Calculated mean nearest-neighbour distance, band gap and surface energy of films that contain indium

For each of 14 films that contain indium, the table gives the mean nearest-neighbour distance, band gap and surface energy, computed with PBE using the VASP 6.6.1 code.

```
crystal            crystal structure    film  mean nearest-neighbour distance (Å)  band gap (eV)  surface energy (J/m²)
MgIn(110)                     P4/mmm  14.0 Å                               3.1894            0.0                  0.551
Al5In2(11-20)                   R-3m   7.7 Å                               2.8219            0.0                  0.484
InAuSn(11-20)                   P3m1   5.6 Å                               2.8131            0.0                  0.469
Ga2In3Te3Se2(100)               C2/m   9.5 Å                               2.7747            0.0                  0.202
InSe(010)                       Pnnm  11.1 Å                               2.7138            0.0                  0.534
In2Ni3Sb2(001)                  C2/m  15.4 Å                               2.5894            0.0                  0.830
InAgS2(11-20)                   R-3m   5.7 Å                               2.5403            0.0                  0.597
Ga2In3As5(100)                 I-4m2   4.3 Å                               2.5335            1.1                  0.382
InB2Sb3(100)                    Imm2   5.9 Å                               2.3834            0.0                  0.550
Al4InAs2P3(11-20)                R3m   4.0 Å                               2.3573            2.1                  0.572
ScInN2(010)                     C2/m   8.2 Å                               2.1923            0.0                  2.016
InBP2(11-20)                     R3m   3.7 Å                               2.0496            1.2                  0.087
AlIn5N6(10-10)                  P31m  15.8 Å                               2.0493            0.5                  1.295
InCuO2(11-20)                   R-3m  10.1 Å                               1.9253            0.2                  0.816
```

Of all the crystals here, MgIn(110) has the largest mean nearest-neighbour distance, at 3.1894 Å, and InCuO2(11-20) the smallest mean nearest-neighbour distance, at 1.9253 Å. Where the mean nearest-neighbour distance is larger, the band gap is usually smaller. The comparison of Al4InAs2P3(11-20) with InCuO2(11-20) goes against the trend. With 2.3573 Å to 1.9253 Å, Al4InAs2P3(11-20) has the larger mean nearest-neighbour distance, but with 2.1 eV to 0.2 eV, its band gap is the larger of the two. Another pair that goes against the trend is Ga2In3As5(100) and ScInN2(010). Although Ga2In3As5(100) has a larger mean nearest-neighbour distance (2.5335 Å, against 2.1923 Å for ScInN2(010)), its band gap is larger: 1.1 eV as opposed to 0.0 eV. A similar mean nearest-neighbour distance need not mean a similar band gap. InB2Sb3(100) and Al4InAs2P3(11-20) are all but level on mean nearest-neighbour distance, at 2.3834 Å and 2.3573 Å, but their band gap comes to 0.0 eV and 2.1 eV respectively.